## Table of formation energy, density and minimum optical phonon frequency: crystals of space group F-43m

The table below lists the formation energy, density and minimum optical phonon frequency of 11 crystals of space group F-43m, calculated at the SevenNet-0 level with SevenNet.

| crystal | formation energy (eV/atom) | density (g/cm³) | min. optical phonon at Γ (cm⁻¹) |
|---|---|---|---|
| MgAu4Sn | -0.19 | 12.53 | -37 |
| TiNbFe4 | -0.28 | 7.77 | 104 |
| BaSrDyTaO6 | -3.19 | 7.23 | -142 |
| V4GaTe8 | -0.35 | 6.02 | 60 |
| TiAl2Ru | -0.56 | 5.71 | -26 |
| SrDyMgSbO6 | -2.31 | 5.68 | -232 |
| BaCdFeH6 | -0.20 | 5.21 | -461 |
| BaMgFeH6 | -0.33 | 3.82 | -587 |
| SrMgFeH6 | -0.42 | 3.36 | -489 |
| MgAl2N2F2 | -1.73 | 2.97 | -127 |
| CaMgFeH6 | -0.46 | 2.72 | -345 |

There is a general tendency for the density to be higher where the minimum optical phonon frequency is higher. This does not hold for every pair. MgAl2N2F2 has the higher minimum optical phonon frequency (-127 cm⁻¹ against -461 cm⁻¹ for BaCdFeH6), yet its density is lower: 2.97 g/cm³ against 5.21 g/cm³. Another departure from the trend is seen with CaMgFeH6 and BaMgFeH6. The minimum optical phonon frequency of CaMgFeH6 is higher than that of BaMgFeH6 (-345 cm⁻¹ against -587 cm⁻¹), but the density of CaMgFeH6 is lower, at 2.72 g/cm³ compared with 3.82 g/cm³. TiNbFe4 shows the highest minimum optical phonon frequency in the table, at 104 cm⁻¹, whilst BaMgFeH6 shows the lowest, at -587 cm⁻¹.

Where the table gives a phonon frequency below zero, this is an imaginary frequency, and the structure cannot be regarded as stable in this form.